Here you find 15 films with (110) faces. For each of them, the mean nearest-neighbour distance and density of states near the Fermi level were calculated with PBE in VASP 6.6.1, and the table shows the results.

```
crystal        crystal structure                    film  mean nearest-neighbour distance (Å)  DOS within 0.2 eV of the Fermi level (states/eV per atom)
Ti2CN(110)                P4/mmm                   8.6 Å                               2.0757                                                       0.25
PdSe2(110)                  Pa-3                   6.6 Å                               2.4344                                                       0.62
TiWSi4(110)                 F222                   8.2 Å                               2.4891                                                       0.52
FeMo(110)                      –  9 Å, Fe at the surface                               2.5089                                                       1.04
Ni5Ru3W2(110)                  –   9 Å, W at the surface                               2.5368                                                       1.32
AlRu(110)              CsCl type                   6.4 Å                               2.5814                                                       0.98
AlCu(110)                 P4/mmm                   4.1 Å                               2.5894                                                       0.41
TiTaRu2(110)                   –  9 Å, Ru at the surface                               2.6321                                                       0.73
HfTi3(110)                  Pmmm                   4.9 Å                               2.6569                                                       1.79
InP(110)               rock salt                   9.8 Å                               2.6879                                                       0.54
CuPt3(110)                  Pmmm                   6.8 Å                               2.7001                                                       1.62
LiSc2Pt(110)             Heusler                   4.7 Å                               2.7060                                                       1.34
ScGa(110)              CsCl type                   9.5 Å                               2.9011                                                       0.80
Li(110)                      bcc                   7.3 Å                               2.9059                                                       0.52
MgHg2(110)                I4/mmm                  13.8 Å                               2.9766                                                       0.34
```

The density of states near the Fermi level ranges from 0.25 states/eV per atom for Ti2CN(110) to 1.79 states/eV per atom for HfTi3(110). If you sort the crystals by mean nearest-neighbour distance, the density of states near the Fermi level column shows no clear pattern. HfTi3(110) and InP(110) have nearly the same mean nearest-neighbour distance (2.6569 Å and 2.6879 Å), but their density of states near the Fermi level differs clearly: 1.79 states/eV per atom against 0.54 states/eV per atom.